The mean nearest-neighbour distance, layer spacing and work function shown here for 12 sheets that contain oxygen were not measured but calculated, with rev-vdW-DF2 as implemented in VASP 6.6.1.

| crystal | form | mean nearest-neighbour distance (Å) | layer spacing (Å) | work function (eV) |
|---|---|---|---|---|
| CuO2 | 4 layers | 1.937 | 4.00 | 7.8 |
| PdWO4 | 2 layers | 1.949 | 4.10 | 6.7 |
| IrO2 | turned 180°, O over a deeper O | 2.027 | 4.21 | 6.6 |
| CoO2 | 2 layers | 1.867 | 4.23 | 7.9 |
| TaMoO4 | 2 layers | 2.053 | 4.95 | 7.5 |
| NbFeSe2O2 | 2 layers | 2.136 | 5.70 | 5.5 |
| MnOF | 2 layers | 1.899 | 5.74 | 6.7 |
| In2O | turned 180°, In over a deeper In | 2.443 | 6.70 | 4.5 |
| CoI2O8 | 2 layers | 1.828 | 6.97 | 8.1 |
| TiClO | 2 layers | 2.128 | 7.58 | 5.4 |
| TiBrO | 2 layers | 2.215 | 7.97 | 5.1 |
| CuSn2O3 | 2 layers | 2.151 | 13.80 | 4.4 |

Crystals with a larger mean nearest-neighbour distance generally had a smaller work function. An exception to this tendency was TaMoO4: its mean nearest-neighbour distance was larger than that of PdWO4 (2.053 Å against 1.949 Å), yet its work function was larger (7.5 eV against 6.7 eV).